## Computed density of states near the Fermi level and degree of spin polarisation near the Fermi level: crystals of four elements

For 12 crystals of four elements, density of states near the Fermi level and degree of spin polarisation near the Fermi level were calculated with AM05 in SIESTA 5.4.2 and are tabulated below. Structures were relaxed beforehand with PBE. Only the mean atomic mass is not a calculated quantity, as it is set by the formula.

| crystal | structure | mean atomic mass (u) | DOS within 0.2 eV of the Fermi level (states/eV per atom) | degree of spin polarisation (%) |
|---|---|---|---|---|
| NiAu2Pd2Pt3 | Fmm2 | 156.3 | 1.4 | 41.7 |
| CoNiPdPt | Cmmm | 104.8 | 1.3 | 62.9 |
| FeNiPdPt | Cmmm | 104.0 | 1.0 | 53.2 |
| Co3Pd3Si2Ge | P-6 | 69.4 | 1.0 | 47.8 |
| Mn2Fe2Ni3Pd | Pmmm | 63.0 | 1.1 | 46.4 |
| BaFe2PbO6 | P4/mmm | 55.2 | 0.2 | 10.6 |
| Na2MoBr3Cl3 | R3m | 54.2 | 0.6 | 100.0 |
| CdCuSn2O6 | R3 | 50.9 | 0.4 | 97.2 |
| SrFe2PbO6 | P4/mmm | 50.3 | 0.2 | 18.2 |
| BaLaCo2O6 | P4/mmm | 49.0 | 0.8 | 76.0 |
| BaCaRu2O6 | Amm2 | 47.6 | 0.6 | 7.4 |
| Ca2TaRuO6 | I4/m | 45.8 | 0.4 | 85.5 |

Across these crystals, the mean atomic mass says little about the degree of spin polarisation near the Fermi level. The mean atomic mass of CdCuSn2O6 (50.9 u) is close to that of SrFe2PbO6 (50.3 u), while the degrees of spin polarisation near the Fermi level differ clearly (97.2 % and 18.2 %).